Substitution energy and distance to the site's neighbours calculated for manganese-doped crystals

The table below lists the substitution energy and distance to the site's neighbours of 17 manganese-doped crystals, all calculated with PBE in GPAW.

| crystal | crystal structure | defect | substitution energy (eV) | mean distance to neighbours (Å) |
|---|---|---|---|---|
| Ge5Sn | P3m1 | Mn-doped, cell of 24 atoms | 1.2 | 2.4484 |
| Cd3SeS2 | P3m1 | Mn-doped, cell of 36 atoms | 0.4 | 2.5231 |
| Ge | P6_3/mmc | Mn-doped, cell of 32 atoms | 1.6 | 2.4361 |
| LiH | rock salt | Mn-doped, cell of 54 atoms | 1.7 | 1.7471 |
| YGa5Co | P4/mmm | Mn-doped, cell of 28 atoms | 0.7 | 2.4903 |
| HfC | rock salt | Mn-doped, cell of 32 atoms | 3.7 | 2.2705 |
| VB2 | P6/mmm | Mn-doped, cell of 24 atoms | 1.7 | 2.2984 |
| Ga2NiS4 | – | Mn-doped, sheet, cell of 28 atoms | 0.5 | 2.3620 |
| GaInCu2S4 | I-4 | Mn-doped, cell of 32 atoms | 0.6 | 2.3849 |
| ZnCd2S3 | P3m1 | Mn-doped, cell of 24 atoms | 0.5 | 2.4541 |
| CoSi2 | fluorite | Mn-doped, cell of 24 atoms | 1.3 | 2.3609 |
| WMoSi2Ge2 | P4mm | Mn-doped, cell of 24 atoms | 0.4 | 2.6472 |
| ZrTa4C5 | R-3m | Mn-doped, cell of 40 atoms | 3.6 | 2.2342 |
| MoSiGe | I4mm | Mn-doped, cell of 27 atoms | 1.0 | 2.6464 |
| MgFeB4 | P6/mmm | Mn-doped, cell of 24 atoms | 0.0 | 2.4176 |
| SiGe | P-6m2 | Mn-doped, cell of 36 atoms | 1.8 | 2.4226 |
| Mo | bcc | Mn-doped, cell of 32 atoms | 0.4 | 2.7327 |

The largest distance to the site's neighbours in the table belongs to Mn-doped Mo (2.7327 Å), the smallest to Mn-doped LiH (1.7471 Å). The distance to the site's neighbours tends to run against the substitution energy. Crystals whose substitution energy is higher mostly show a smaller distance to the site's neighbours, though not in every case.

Exceptions exist, and Mn-doped MoSiGe and Mn-doped MgFeB4 provide one. Although Mn-doped MoSiGe has the higher substitution energy of the two, 1.0 eV against 0.0 eV, its distance to the site's neighbours of 2.6464 Å is larger than that of Mn-doped MgFeB4, 2.4176 Å. Mn-doped Ge5Sn and Mn-doped Ga2NiS4 also do not follow the tendency. With 1.2 eV, the substitution energy of Mn-doped Ge5Sn is higher than the 0.5 eV of Mn-doped Ga2NiS4, while the distance to the site's neighbours of Mn-doped Ge5Sn, 2.4484 Å, is larger than that of Mn-doped Ga2NiS4, 2.3620 Å. It is useful to split the table. The 3 crystals that contain molybdenum average 2.6754 Å in distance to the site's neighbours, while the others average 2.3464 Å.